Computed distance to the site's neighbours, change in volume per atom and density of states near the Fermi level across point defects in crystals that contain hafnium

For 11 point defects in crystals that contain hafnium, we calculated the distance to the site's neighbours, change in volume per atom and density of states near the Fermi level with PBEsol as implemented in GPAW 26.7.0.

```
crystal     crystal structure                      defect  mean distance to neighbours (Å)  change in volume (%)  DOS within 0.4 eV of the Fermi level (states/eV per atom)
HfC                 rock salt  Sc-doped, cell of 32 atoms                             2.32                 -0.05                                                       0.15
HfN                 rock salt   C-doped, cell of 32 atoms                             2.24                  0.47                                                       0.29
HfTiSi3Ge                  C2                    16.7% Sb                             2.82                  1.30                                                       0.32
HfAl3                  I4/mmm                      25% Nb                             2.85                 -1.84                                                       0.32
Hf2TlC               P6_3/mmc                       25% S                             2.47                  3.13                                                       0.36
Hf2PtIrSi2             Pmc2_1  Au-doped, cell of 24 atoms                             2.54                  0.60                                                       0.43
HfVSi                  P4/nmm  Al-doped, cell of 24 atoms                             2.67                  0.89                                                       0.52
Hf6NiSb2                P-62m                      25% Bi                             2.99                  1.01                                                       0.63
Hf3Ge2                 P4/mbm  Ti-doped, cell of 30 atoms                             2.73                 -0.67                                                       0.65
Hf5Ga3               P6_3/mcm                    8.33% Ge                             2.93                 -0.29                                                       0.68
Zr3Hf                P6_3/mmc                    16.7% Na                             3.19                  0.93                                                       1.12
```

The largest distance to the site's neighbours in the table belongs to Zr3Hf with 16.7% Na, at 3.19 Å, and the smallest distance to the site's neighbours to C-doped HfN, at 2.24 Å. There is a tendency for the density of states near the Fermi level to be higher where the distance to the site's neighbours is larger. The tendency does not hold for HfAl3 with 25% Nb and Al-doped HfVSi. Although HfAl3 with 25% Nb has a larger distance to the site's neighbours, 2.85 Å compared with 2.67 Å, its density of states near the Fermi level of 0.32 states/eV per atom is lower than the 0.52 states/eV per atom of Al-doped HfVSi.